Calculated volume per atom and elastic constant C12 for crystals that contain carbon

For 7 crystals that contain carbon, I calculated the volume per atom and elastic constant C12 with SevenNet-l3i5 in SevenNet 0.13.0, and the results are in the table below.

| crystal | volume per atom (Å³) | C12 (GPa) |
|---|---|---|
| Nb3VCN3 (P3m1) | 10.686 | 252 |
| CrMoC (P3m1) | 11.424 | 212 |
| TaV2C3 (P-6m2) | 11.741 | 292 |
| Hf4VC5 (R-3m) | 11.843 | 129 |
| SrFeCO2 (P4/mmm) | 12.115 | 167 |
| ZrVWC2 (R3m) | 12.486 | 120 |
| ZrHfSiC (R3m) | 16.024 | 93 |

On the whole, the elastic constant C12 falls as the volume per atom rises in this table. Against this, TaV2C3 has a larger volume per atom than Nb3VCN3 (11.741 Å³ against 10.686 Å³), while its elastic constant C12 is higher: 292 GPa against 252 GPa. Of all the crystals here, TaV2C3 has the highest elastic constant C12 (292 GPa) and ZrHfSiC the lowest (93 GPa). With 11.741 Å³ for TaV2C3 and 11.843 Å³ for Hf4VC5, the volume per atom is close, but the elastic constant C12 comes out at 292 GPa and 129 GPa respectively.